## Maximum shift of a host atom and defect formation energy across silicon interstitials

Using MACE 0.3.16 with MACE-MPA-0, we obtained the maximum shift of a host atom and defect formation energy of 20 silicon interstitials, listed in the table below.

```
crystal	crystal structure	defect	max. shift of a host atom (Å)	defect formation energy (eV)
Si11Ge	Cm	Si interstitial, cell of 37 atoms	0.05	2.49
Si15Ge	P3m1	Si interstitial, cell of 49 atoms	0.07	2.62
Si	I4_1/amd	Si interstitial, +1% biaxial strain in the (001) plane, cell of 33 atoms	0.07	2.87
Si2Ge	I-4m2	Si interstitial, cell of 31 atoms	0.07	2.68
SiGe4	R-3m	Si interstitial, cell of 31 atoms	0.11	2.89
Si3N4	P31c	Si interstitial, cell of 29 atoms	0.12	4.24
SiC	P6_3mc	Si interstitial, cell of 33 atoms	0.16	6.92
HfSiS	P4/nmm	Si interstitial, −1% biaxial strain in the (001) plane, cell of 25 atoms	0.29	3.58
ZrSi	Pnma	Si interstitial, cell of 33 atoms	0.30	3.50
CoNi2RuSi8	P4/mmm	Si interstitial, cell of 25 atoms	0.39	2.38
NiSi2	fluorite	Si interstitial, cell of 25 atoms	0.43	4.44
LaSi2	I4_1/amd	Si interstitial, cell of 31 atoms	0.48	4.29
HfSi3O8	C2	Si interstitial, cell of 25 atoms	1.01	2.81
SnGeSiC	P3m1	Si interstitial, cell of 33 atoms	1.44	3.05
SiO2	C2	Si interstitial, cell of 25 atoms	1.63	11.72
Ni5Pt3Si8	Pm	Si interstitial, cell of 33 atoms	1.77	2.12
Pt2MoSi3	Pmc2_1	Si interstitial, cell of 25 atoms	1.86	2.28
Ni7IrSi6Ge2	Pm	Si interstitial, cell of 33 atoms	1.89	2.54
CoSi2	fluorite	Si interstitial, cell of 25 atoms	1.97	3.61
Co4NiSi10	C2/m	Si interstitial, cell of 46 atoms	2.25	3.17
```

The maximum shift of a host atom is largest for the Si interstitial in Co4NiSi10 at 2.25 Å and smallest for the Si interstitial in Si11Ge at 0.05 Å. Across the table, the defect formation energy and the maximum shift of a host atom vary without a clear connection. The defect formation energy barely separates the Si interstitial in HfSiS (3.58 eV) from the Si interstitial in CoSi2 (3.61 eV), while the maximum shift of a host atom does: 0.29 Å against 1.97 Å.

The defects are neutral, and their energies are for atoms exchanged with the pure elements.